### Calculated volume per atom and density of crystals of space group P4mm

The following entries cover 6 crystals of space group P4mm. Their volume per atom and density are calculated values, obtained with CHGNet 0.3.0+D3(BJ) in the chgnet package. The mean atomic mass is not a calculated result but follows directly from the formula.

```
crystal	volume per atom (Å³)	mean atomic mass (u)	density (g/cm³)
KNbO3	13.3	36.00	4.482
BaTiO3	13.1	46.64	5.908
MgSn5O6	16.7	59.49	5.929
MgCdSnO3	13.8	50.57	6.103
CdSnO2	15.8	65.78	6.905
ZrTiPb2O6	13.9	64.95	7.781
```

The volume per atom ranges from 13.1 Å³ for BaTiO3 to 16.7 Å³ for MgSn5O6. On the whole, the mean atomic mass is higher where the volume per atom is larger.

One exception is KNbO3: its volume per atom of 13.3 Å³ is larger than the 13.1 Å³ of BaTiO3, but its mean atomic mass, 36.00 u, is lower than that of BaTiO3, 46.64 u. Although the volume per atom of MgCdSnO3 (13.8 Å³) is close to that of ZrTiPb2O6 (13.9 Å³), the mean atomic mass is 50.57 u for the one and 64.95 u for the other.